### Table of change in volume per atom and distance to the site's neighbours for point defects in crystals that contain hafnium

All 16 point defects in crystals that contain hafnium in the table were calculated in UPET with PET-OMat-S, and the change in volume per atom and distance to the site's neighbours given are the resulting values.

```
crystal     crystal structure                                                              defect  change in volume (%)  mean distance to neighbours (Å)
Hf2Ti5N7                 C2/m                                          Sn-doped, cell of 28 atoms                   2.3                            2.198
Zr3HfN4                  Imm2                                                            12.5% Cl                   6.4                            2.508
HfO2                   P2_1/c                                          As-doped, cell of 24 atoms                   3.3                            2.568
HfV2MoO8                 Cmmm                                          Ti-doped, cell of 24 atoms                   0.7                            2.000
HfAl2             cubic Laves                                                            3.12% Au                   0.1                            2.618
HfTiC2                   R-3m                                          Ag-doped, cell of 28 atoms                   1.1                            2.317
HfSiS                  P4/nmm   Pb-doped, −1% biaxial strain in the (001) plane, cell of 24 atoms                   3.6                            2.881
Hf3TiC4                  Cmmm                                          Mn-doped, cell of 32 atoms                  −0.9                            2.221
SrLi2HfGe2              P-62m                                          As-doped, cell of 36 atoms                  −0.2                            2.625
Zr3Hf2Al                  R32                                          Nb-doped, cell of 24 atoms                  −0.8                            3.143
Hf2CN                    R-3m                                                            12.5% Ti                  −1.9                            2.263
HfNi2Si2               I4/mmm                                          Al-doped, cell of 25 atoms                   1.4                            2.424
HfTiN2                   Pmmm  S-doped, +0.5% biaxial strain in the (100) plane, cell of 32 atoms                   1.6                            2.419
HfTaSi                   Amm2                                                               25% Y                   3.2                            2.968
Hf2Ti2AlN3           P6_3/mmc                                                              25% Zr                   0.5                            2.283
HfC                    I4/mmm  P-doped, −0.8% biaxial strain in the (001) plane, cell of 32 atoms                   1.3                            2.438
```

We see no consistent pattern between the distance to the site's neighbours and the change in volume per atom among these entries. Taking only the 4 crystals that contain carbon, the mean change in volume per atom is −0.1 %. For the others it is 1.8 %.